The table below lists the lattice parameter a, longitudinal speed of sound and Debye temperature of 16 crystals with the zinc-blende structure, all calculated with CHGNet 0.3.0 in the chgnet package.

\begin{tabular}{lrrr}
\hline
crystal & a (Å) & longitudinal speed of sound (km/s) & elastic Debye temperature (K) \\
\hline
CdSe & 6.2056 & 3.584 & 173.31 \\
AlP & 5.5121 & 6.715 & 221.21 \\
MgTe & 6.5069 & 4.198 & 127.14 \\
SiSn & 6.0581 & 4.641 & 190.55 \\
HgS & 5.9996 & 3.297 & 156.38 \\
CdTe & 6.6348 & 2.355 & 66.95 \\
InP & 5.9576 & 3.783 & 208.87 \\
InAs & 6.1873 & 2.963 & 140.49 \\
TlAs & 6.3218 & 2.163 & 61.38 \\
BAs & 4.8465 & 5.153 & 288.15 \\
SiC & 4.3778 & 9.364 & 575.66 \\
CdS & 5.9398 & 3.263 & 125.25 \\
CuCl & 5.4003 & 4.076 & 142.88 \\
ZnS & 5.4479 & 4.387 & 244.32 \\
HgSe & 6.2758 & 2.520 & 57.85 \\
AlAs & 5.7339 & 4.234 & 150.06 \\
\hline
\end{tabular}

There is a general tendency in the table for a higher Debye temperature to go with a higher longitudinal speed of sound, although it does not hold for every pair. It does not hold for HgS against MgTe: Debye temperature 156.38 K against 127.14 K, but longitudinal speed of sound 3.297 km/s against 4.198 km/s, so the longitudinal speed of sound of HgS is lower.